# Summary of band gap and volume per atom for crystals that contain oxygen

Below are 19 crystals that contain oxygen. Their band gap and volume per atom were calculated using r2SCAN+rVV10 as implemented in the unnamed plane-wave code.

```
crystal,structure,band gap (eV),volume per atom (Å³)
KTaO3,Cmcm,4.56,19.683
HfO2,rutile,4.53,12.481
Sc2GaInO6,R3,4.44,11.284
SrO,P4/nmm,4.19,16.129
ScGaO3,Cm,3.67,11.609
K3NaTeSeO8,P3m1,3.61,16.130
Sr2HfSnO6,P4/mmm,3.57,13.573
Ba4Zr5SnO15,Cmmm,3.50,14.635
CaLa2MnO6,R-3,3.07,12.866
TiZn2GeO6,R3,3.03,9.776
LuAuO2,P6_3/mmc,2.72,15.422
Li2NbBiO6,R-3,1.96,11.069
RbKNb2O6,P4/mmm,1.91,12.885
GeSnO4,Immm,1.90,10.624
MgTiGe2O5,P3m1,0.47,14.069
Ge3Sn5O8,Imm2,0.37,15.900
CdO,P4_2/mnm,0.15,16.682
Sc3CuO,Pm-3m,0.00,16.008
CoNiO2,R-3m,0.00,9.326
```

The values give no clear sign that band gap and volume per atom are connected in this set. KTaO3 and HfO2 are close in band gap, 4.56 eV against 4.53 eV, but not in volume per atom, 19.683 Å³ against 12.481 Å³.